Crystals that contain indium: Fermi velocities

For 9 crystals that contain indium I ran LDA calculations in GPAW. The table shows the resulting Fermi velocities. The structures were relaxed beforehand with r2SCAN, not with the method used for these values. The mean atomic mass column comes straight from the chemical formula, not from the calculations.

\begin{tabular}{lrrr}
\hline
crystal & structure & mean Fermi velocity (×10⁵ m/s) & mean atomic mass (u) \\
\hline
InSb & rock salt & 9.959 & 118 \\
LaInAg2 & Heusler & 6.146 & 117 \\
InAu3 & Fm-3m & 13.006 & 176 \\
InAgSe2 & R-3m & 4.284 & 95 \\
ScInPt2 & Heusler & 7.388 & 137 \\
InSb & C2/m & 11.144 & 118 \\
InBSb2 & P3m1 & 4.482 & 92 \\
InAlSb2 & C222 & 9.917 & 96 \\
InSb & I-4m2 & 11.741 & 118 \\
\hline
\end{tabular}

InAu3 has the highest Fermi velocity in the table at 13.006 ×10⁵ m/s, and InAgSe2 has the lowest Fermi velocity at 4.284 ×10⁵ m/s. The Fermi velocity and the mean atomic mass follow each other fairly well: a higher Fermi velocity mostly means a higher mean atomic mass, with some exceptions. One case that doesn't fit is InSb (rock salt) compared with ScInPt2. The Fermi velocity of InSb (rock salt) is 9.959 ×10⁵ m/s and that of ScInPt2 is 7.388 ×10⁵ m/s, but the mean atomic mass of InSb (rock salt) (118 u) is lower than the 137 u of ScInPt2.